# Results for point defects in crystals that contain oxygen: density of states near the Fermi level and change in volume per atom

r2SCAN calculations in VASP gave the density of states near the Fermi level and change in volume per atom listed here for 13 point defects in crystals that contain oxygen.

```
crystal    crystal structure                      defect  DOS within 0.4 eV of the Fermi level (states/eV per atom)  change in volume (%)
LaCeO2                  R-3m   Y-doped, cell of 28 atoms                                                        1.1                 −1.42
CuO              zinc blende                       25% N                                                        0.8                 −1.57
Zr3O                    R-3c   B-doped, cell of 32 atoms                                                        0.6                  1.44
IrO2                  rutile                    6.25% Se                                                        0.5                  0.44
IrRuO4               P-42_1m  Al-doped, cell of 24 atoms                                                        0.4                 −1.73
Ir3RuO8                 C2/m                     6.25% N                                                        0.4                 −0.01
WO2                   rutile                     12.5% N                                                        0.3                  1.22
KNb4O5F               P4/mmm   C-doped, cell of 33 atoms                                                        0.3                  0.36
CoPtO2                  R-3m                    14.3% Ag                                                        0.2                  0.93
Sr2ZrRuO6               I4/m                     16.7% N                                                        0.1                  0.93
VPbO3                   P4mm                     4.17% N                                                        0.1                 −0.83
Ag5Pb2O6               P-31m                      25% As                                                        0.1                 −3.35
CdO                rock salt  In-doped, cell of 32 atoms                                                        0.0                  0.47
```

Of the crystals listed, B-doped Zr3O had the largest change in volume per atom, 1.44 %, and Ag5Pb2O6 with 25% As the smallest change in volume per atom, −3.35 %. No clear relation between change in volume per atom and density of states near the Fermi level was found in this table.